## Elastic constant C13, elastic constant C33, Debye temperature and elastic constant C11 of crystals of space group I4_1/a

Here we collect 8 crystals of space group I4_1/a. For each, the elastic constant C13, elastic constant C33, Debye temperature and elastic constant C11 were calculated with MACE-MPA-0, using MACE 0.3.16.

```
crystal  C13 (GPa)  C33 (GPa)  elastic Debye temperature (K)  C11 (GPa)
BaTeO4          39      79.73                            279      93.18
CeAsO4          85     151.08                            386     191.45
In4Au           33      59.59                            114      55.95
ScAsO4         100     180.67                            528     303.80
SrWS4           31      49.69                            214      61.93
NbO2           166     327.20                            505     319.83
K2Si2O5         50      93.89                            435     115.53
Au2PbO4         43     171.37                            236      97.21
```

For the Debye temperature, the two extremes are ScAsO4, at 528 K, and In4Au, at 114 K. There is a general tendency for the Debye temperature to be higher in crystals whose elastic constant C11 is higher. An exception appears with CeAsO4 and K2Si2O5. The Debye temperature of CeAsO4 is lower (386 K, against 435 K for K2Si2O5), even though CeAsO4 has the higher elastic constant C11 (191.45 GPa, against 115.53 GPa).